**How crystals that contain platinum compare: basal-plane product of resistivity and mean free path and basal-plane Drude plasma energy**

We calculated the basal-plane product of resistivity and mean free path and basal-plane Drude plasma energy of 12 crystals that contain platinum. The method was PBEsol, and the program was the unnamed code. The results fill the table below. Unlike the other values, the mean atomic mass is fixed by the formula alone.

```
crystal  structure  basal-plane product of resistivity and mean free path (×10⁻¹⁶ Ω m²)  mean atomic mass (u)  basal-plane Drude plasma energy (eV)
AlCuPt        P3m1                                                                  8.4                    95                                  6.59
PtRh        P4/mmm                                                                  3.3                   149                                  9.10
Cu2Pt       I4/mmm                                                                  7.3                   107                                  7.33
PtIr       WC type                                                                  5.1                   194                                  7.19
CdPt        P4/mmm                                                                 12.2                   154                                  6.63
PdPtSn2      P-3m1                                                                  8.0                   135                                  7.93
PtRh         P-3m1                                                                  4.4                   149                                  7.37
Al2Pt    CdI2 type                                                                 11.8                    83                                  6.11
Au3Pt        P-6m2                                                                  8.0                   196                                  7.49
CuPt       WC type                                                                  6.8                   129                                  7.64
Pt5Mo        P-62m                                                                  8.0                   179                                  4.36
CuPt3        P-6m2                                                                  4.8                   162                                  8.14
```

The basal-plane product of resistivity and mean free path ranges from 3.3 ×10⁻¹⁶ Ω m² for PtRh (P4/mmm) up to 12.2 ×10⁻¹⁶ Ω m² for CdPt. Sort the crystals by basal-plane product of resistivity and mean free path, and the basal-plane Drude plasma energy mostly falls as you go. PdPtSn2 and PtIr go against the trend. The basal-plane product of resistivity and mean free path is 8.0 ×10⁻¹⁶ Ω m² for PdPtSn2 and 5.1 ×10⁻¹⁶ Ω m² for PtIr. But the basal-plane Drude plasma energy is 7.93 eV for PdPtSn2 and 7.19 eV for PtIr, so it is higher for PdPtSn2.